The data set covers 9 crystals of space group P-6m2 that contain palladium. Their mean nearest-neighbour distance and formation energy are computed values, from PBE calculations run in VASP. The column giving mean atomic mass is obtained from each formula and is not an outcome of the calculations.

```
crystal     mean nearest-neighbour distance (Å)  formation energy (eV/atom)  mean atomic mass (u)
PdPtSnBi                                   2.79                      -0.389                157.30
In2AgAuPd2                                 2.75                      -0.255                124.55
In3Pd8Bi                                   2.72                      -0.402                117.07
PdIrRe6                                    2.70                      -0.145                176.99
Fe3Pd                                      2.61                       0.139                 68.49
Al2Ga2Pd7                                  2.57                      -0.603                 85.30
PdRu4Si                                    2.52                       0.176                 89.80
CoNi2Pd                                    2.49                       0.059                 70.68
Ni5Pd                                      2.49                       0.083                 66.65
```

Crystals with a higher mean atomic mass generally also have a larger mean nearest-neighbour distance, although the pattern is not without exceptions. One counter-example is PdIrRe6, whose mean atomic mass of 176.99 u is higher than the 124.55 u of In2AgAuPd2. Even so, its mean nearest-neighbour distance is smaller, at 2.70 Å compared with 2.75 Å. The same holds for PdRu4Si compared with Fe3Pd: although the mean atomic mass of PdRu4Si (89.80 u) is higher than that of Fe3Pd (68.49 u), the mean nearest-neighbour distance of PdRu4Si is smaller, at 2.52 Å against 2.61 Å.